For 11 phosphorus-doped crystals, the table gives the change in volume per atom and distance to the site's neighbours. These are calculated values, obtained with PBE+D3(BJ) in VASP 6.6.1.

```
crystal     crystal structure                                                               defect  change in volume (%)  mean distance to neighbours (Å)
Sn4Se5S3                   Cm                                            P-doped, cell of 24 atoms                 -2.92                            2.606
NbSnSe2S2                P2/m                                            P-doped, cell of 24 atoms                 -0.04                            2.579
ZrSnSe4                  P2/m                                            P-doped, cell of 24 atoms                 -1.03                            2.607
Se5S                       C2                                            P-doped, cell of 36 atoms                 -2.04                            2.246
PtSe2               CdI2 type  P-doped, −1.5% biaxial strain in the (0001) plane, cell of 27 atoms                 -1.28                            2.403
Sb2TeSe2                 R-3m                                            P-doped, cell of 35 atoms                 -2.22                            2.877
HfSe2               CdI2 type  P-doped, −1.5% biaxial strain in the (0001) plane, cell of 27 atoms                 -0.60                            2.523
HfSn4Se3S7                 Cm                                            P-doped, cell of 30 atoms                 -1.64                            2.611
W3MoSe4S4               P-6m2                                            P-doped, cell of 36 atoms                 -0.97                            2.404
VMoSeS3                  P3m1                                            P-doped, cell of 24 atoms                 -1.64                            2.417
WMoSeS3                  P3m1                                            P-doped, cell of 36 atoms                 -0.55                            2.430
```

If you sort the entries by change in volume per atom, the distance to the site's neighbours does not follow any clear pattern. Of all entries, P-doped NbSnSe2S2 has the largest change in volume per atom (-0.04 %) and P-doped Sn4Se5S3 has the smallest change in volume per atom (-2.92 %).